Computed values for films with (11-20) faces that contain phosphorus: mean nearest-neighbour distance and ionisation energy

Below are the mean nearest-neighbour distance and ionisation energy of 12 films with (11-20) faces that contain phosphorus. All values come from calculations with PBEsol in VASP 6.6.1.

```
crystal,crystal structure,film,mean nearest-neighbour distance (Å),ionisation energy (eV)
Al2GaP3(11-20),P3m1,3.9 Å,2.288,5.885
Ga2PN(11-20),R3m,3.5 Å,1.959,5.730
Ga4InP5(11-20),R3m,3.9 Å,2.307,5.553
GaInAsP(11-20),P3m1,4.1 Å,2.374,5.537
In2AsP(11-20),P3m1,4.2 Å,2.512,5.446
AlIn3P4(11-20),P3m1,10.2 Å,2.454,5.391
BeSiP2(11-20),R3m,10.8 Å,2.149,5.272
Ga2AsP(11-20),R3m,7.8 Å,2.359,5.149
In3SbAsP(11-20),P3m1,8.7 Å,2.611,4.864
In3Sb2P(11-20),P3m1,6.7 Å,2.681,4.822
SrCd2SbP(11-20),P3m1,6.8 Å,2.737,4.101
K4HgP2(11-20),R-3m,5.6 Å,2.830,2.149
```

Of the crystals in the table, K4HgP2(11-20) has the largest mean nearest-neighbour distance (2.830 Å) and Ga2PN(11-20) has the smallest mean nearest-neighbour distance (1.959 Å). Crystals with a larger mean nearest-neighbour distance tend to have a lower ionisation energy, though not without exception. Not every pair follows the tendency. GaInAsP(11-20) has the larger mean nearest-neighbour distance (2.374 Å, compared with 2.149 Å for BeSiP2(11-20)), yet its ionisation energy is higher (5.537 eV, compared with 5.272 eV).